Computed degree of spin polarisation near the Fermi level and formation energy for crystals that contain caesium

The table lists the degree of spin polarisation near the Fermi level and formation energy of 15 crystals that contain caesium, which we calculate with PBEsol in VASP. These calculations leave open whether all the crystals can be made, since some of them are known only from theory.

```json
[
  {"crystal": "Cs2NaMnF6 (Fm-3m)", "degree of spin polarisation (%)": 100.0, "formation energy (eV/atom)": -2.71},
  {"crystal": "Cs2NaCoF6 (Fm-3m)", "degree of spin polarisation (%)": 100.0, "formation energy (eV/atom)": -2.45},
  {"crystal": "Cs2InCoF6 (Fm-3m)", "degree of spin polarisation (%)": 92.7, "formation energy (eV/atom)": -2.25},
  {"crystal": "Cs2CoCuF6 (Fm-3m)", "degree of spin polarisation (%)": 52.1, "formation energy (eV/atom)": -2.08},
  {"crystal": "Cs2CoAgF6 (Fm-3m)", "degree of spin polarisation (%)": 70.4, "formation energy (eV/atom)": -2.07},
  {"crystal": "CsGaMo2O6 (P4/mmm)", "degree of spin polarisation (%)": 22.1, "formation energy (eV/atom)": -1.73},
  {"crystal": "Cs2HfTiBr6 (P-3m1)", "degree of spin polarisation (%)": 16.8, "formation energy (eV/atom)": -1.51},
  {"crystal": "Cs2HfVBr6 (P-3m1)", "degree of spin polarisation (%)": 78.3, "formation energy (eV/atom)": -1.41},
  {"crystal": "Cs2IrCl6 (Fm-3m)", "degree of spin polarisation (%)": 83.2, "formation energy (eV/atom)": -1.29},
  {"crystal": "Cs2OsBr3Cl3 (Fmm2)", "degree of spin polarisation (%)": 99.7, "formation energy (eV/atom)": -1.18},
  {"crystal": "CsCuBrCl2 (Cmcm)", "degree of spin polarisation (%)": 80.4, "formation energy (eV/atom)": -1.12},
  {"crystal": "Cs2CoS2 (Ibam)", "degree of spin polarisation (%)": 93.6, "formation energy (eV/atom)": -0.79},
  {"crystal": "Cs2TiPCl (P-6m2)", "degree of spin polarisation (%)": 82.5, "formation energy (eV/atom)": -0.78},
  {"crystal": "CsNdNi4As4 (C2/m)", "degree of spin polarisation (%)": 68.1, "formation energy (eV/atom)": -0.47},
  {"crystal": "Cs2TiInH6 (Fm-3m)", "degree of spin polarisation (%)": 100.0, "formation energy (eV/atom)": -0.02}
]
```

Across the table, the formation energy does not follow the degree of spin polarisation near the Fermi level in any clear way. Although the degree of spin polarisation near the Fermi level of Cs2NaCoF6 (100.0 %) is close to that of Cs2OsBr3Cl3 (99.7 %), the two differ clearly in formation energy, with -2.45 eV/atom and -1.18 eV/atom.